The table below lists the change in volume per atom and distance to the site's neighbours of 12 point defects in crystals that contain palladium, which we calculate with PBEsol in VASP 6.6.1.

| crystal | crystal structure | defect | change in volume (%) | mean distance to neighbours (Å) |
|---|---|---|---|---|
| CoPdSO | R3m | F-doped, cell of 28 atoms | 0.7 | 2.1076 |
| SrPd2Ge2 | I4/mmm | 10% As | -0.1 | 2.5599 |
| Co2Pd | P-6m2 | 12.5% Au | 1.0 | 2.6268 |
| PdPt3Si3Ge | Pm | 8.33% Al | 0.2 | 2.6519 |
| HfAlPd | half-Heusler | 25% Ag | 1.0 | 2.6895 |
| PdSe2 | Pa-3 | Ag-doped, cell of 24 atoms | 1.8 | 2.7003 |
| Pd | fcc | 6.25% Cu | -1.1 | 2.7100 |
| PdIr5 | P-3m1 | 11.1% Pt | 0.1 | 2.7305 |
| Pd2SiGe | Pmn2_1 | 12.5% In | 1.1 | 2.7487 |
| PdPt | P4/mmm | 6.25% Pb, −0.5% biaxial strain in the (001) plane | 1.2 | 2.7969 |
| PdPtTeS | Pmm2 | 25% Bi | 4.5 | 2.8387 |
| CaPd2 | cubic Laves | 25% Hf | -2.7 | 3.1256 |

The distance to the site's neighbours ranges from 2.1076 Å for F-doped CoPdSO to 3.1256 Å for CaPd2 with 25% Hf. In this table, the distance to the site's neighbours does not follow the change in volume per atom in any clear way.